**Outward shift of the neighbours, maximum shift of a host atom and defect formation energy for tungsten vacancies**

The table lists 12 tungsten vacancies with their outward shift of the neighbours, maximum shift of a host atom and defect formation energy, calculated with PBEsol in the unnamed code.

| crystal | crystal structure | defect | mean outward shift of neighbours (Å) | max. shift of a host atom (Å) | defect formation energy (eV) |
|---|---|---|---|---|---|
| W5Ge3 | P6_3/mcm | W vacancy (8-fold site), cell of 31 atoms | -0.16 | 0.19 | -1.1 |
| TiWO4 | Pnc2 | W vacancy, cell of 23 atoms | 0.18 | 0.30 | 0.1 |
| WMoN2 | P3m1 | W vacancy (site 1 of 2), cell of 31 atoms | -0.01 | 0.15 | 0.3 |
| SrW2O6 | C2/m | W vacancy, cell of 26 atoms | 0.14 | 0.46 | 0.4 |
| NbWSi2C4 | P3m1 | W vacancy, cell of 31 atoms | 0.10 | 0.14 | 2.6 |
| W4Si5Ge3 | Amm2 | W vacancy (next to 6 Ge and 4 Si), cell of 23 atoms | -0.04 | 0.09 | 2.6 |
| W3Mo2 | I4/mmm | W vacancy (next to 4 Mo and 4 W), cell of 24 atoms | -0.02 | 0.02 | 3.2 |
| W3MoSi8 | P2/m | W vacancy (site 1 of 2), cell of 23 atoms | -0.06 | 0.08 | 3.3 |
| Co3W | P6_3/mmc | W vacancy, cell of 23 atoms | -0.04 | 0.07 | 3.9 |
| TaWMo | I4mm | W vacancy, cell of 26 atoms | -0.02 | 0.08 | 4.1 |
| WTeSe | – | W vacancy, sheet, cell of 35 atoms | -0.06 | 0.09 | 4.4 |
| WMoS4 | – | W vacancy, sheet, cell of 35 atoms | 0.04 | 0.05 | 7.4 |

The maximum shift of a host atom ranges from 0.02 Å for the W vacancy in W3Mo2 to 0.46 Å for the W vacancy in SrW2O6. A higher defect formation energy tends to go with a smaller maximum shift of a host atom, though not in every case.

An exception is the W vacancy in WTeSe: its defect formation energy is higher than that of the W vacancy in W3Mo2 (4.4 eV against 3.2 eV), yet its maximum shift of a host atom is larger (0.09 Å against 0.02 Å). The W vacancy in SrW2O6 and the W vacancy in W5Ge3 likewise depart from the tendency. The defect formation energy of the W vacancy in SrW2O6 is higher (0.4 eV against -1.1 eV), but its maximum shift of a host atom, at 0.46 Å, is larger than the 0.19 Å of the W vacancy in W5Ge3. Mean maximum shift of a host atom: 0.08 Å for the 5 crystals that contain molybdenum, 0.19 Å for all others.